Results for crystals that contain aluminium: volume per atom, elastic constant C33 and elastic constant C13

The table below lists the volume per atom, elastic constant C33 and elastic constant C13 of 11 crystals that contain aluminium, which we calculate with MACE-MPA-0 in MACE.

```
crystal	volume per atom (Å³)	C33 (GPa)	C13 (GPa)
Al3Ga2As3P2 (R3m)	22.363	151.04	46.44
YTiAl2O6 (R3)	10.430	253.98	111.14
LuAl2BO6 (R32)	9.508	283.23	50.90
CrAl2B6 (R-3m)	8.087	458.07	157.47
Al5InPN5 (P3m1)	12.785	262.19	101.38
HfCrAlN3 (I4mm)	9.915	440.63	166.71
Al2CuAgTe4 (I-42m)	29.879	62.43	35.41
AlAgTe2 (R3m)	31.955	66.41	27.03
Al2Cu3Rh3 (R-3m)	13.613	244.96	98.46
Al3Cu4 (I4/mmm)	13.248	194.96	100.53
Nb3Al (R-3m)	17.612	240.55	132.77
```

The table shows a general tendency for the elastic constant C33 to decrease as the volume per atom increases, although not in every case. Compared with YTiAl2O6, Al5InPN5 has a larger volume per atom, 12.785 Å³ against 10.430 Å³, but an elastic constant C33 that is higher, 262.19 GPa against 253.98 GPa. The elastic constant C33 is highest for CrAl2B6, at 458.07 GPa, and lowest for Al2CuAgTe4, at 62.43 GPa.